We calculated the change in volume per atom and distance to the site's neighbours of 16 point defects in crystals that contain zinc with PET-OMat-S, using UPET 0.3.1, and the results are listed below.

\begin{tabular}{lrrrr}
\hline
crystal & crystal structure & defect & change in volume (\%) & mean distance to neighbours (Å) \\
\hline
Zn5TeS4 & I-4m2 & 12.5\% I & 5.77 & 2.8216 \\
Zn5Au & P-62m & 3.33\% Al & 0.91 & 2.8028 \\
Na4ZnFe3As4 & Pmm2 & 25\% Pb & 6.54 & 2.7615 \\
Zn4Te2SeS & Amm2 & 12.5\% Cu & -1.79 & 2.4949 \\
Mg2Zn2SeS3 & Cm & 12.5\% Ga, +1.6\% biaxial strain in the (10-10) plane & 0.69 & 2.4269 \\
Zn2TeSe & P-4m2 & S-doped, cell of 32 atoms & -2.40 & 2.4022 \\
Zn5Se2S3 & R3m & 16.7\% P & 0.39 & 2.4016 \\
ZnCd2SeS2 & Imm2 & Al-doped, cell of 30 atoms & 0.27 & 2.3687 \\
Mg5ZnO6 & C2/m & 20\% Au & 9.07 & 2.3478 \\
ZnS & zinc blende & 25\% Cu & -3.08 & 2.2980 \\
ZnO & rock salt & 12.5\% Y & 8.93 & 2.2736 \\
ZnSnO3 & R32 & 12.5\% Ag & 1.63 & 2.2245 \\
MgZn2O3 & Cm & 25\% In & 6.90 & 2.1715 \\
MgZn5O6 & Cm & In-doped, cell of 36 atoms & 2.32 & 2.1119 \\
ZnCdO2 & P3m1 & 5.56\% N & 0.07 & 2.0478 \\
ZnAg2SnO4 & P-3m1 & 25\% Mg & 0.81 & 1.9362 \\
\hline
\end{tabular}

- We do not see any clear link between distance to the site's neighbours and change in volume per atom for these crystals.
- Compare ZnS with 25% Cu and ZnO with 12.5% Y. Their distance to the site's neighbours is close (2.2980 Å versus 2.2736 Å), while their change in volume per atom is not (−3.08 % versus 8.93 %).
- Mg5ZnO6 with 20% Au comes out on top in change in volume per atom, at 9.07 %, while ZnS with 25% Cu sits at the bottom with −3.08 %.
- Averaged over the 5 crystals that contain selenium, the change in volume per atom is −0.57 %, compared with 3.62 % for the rest.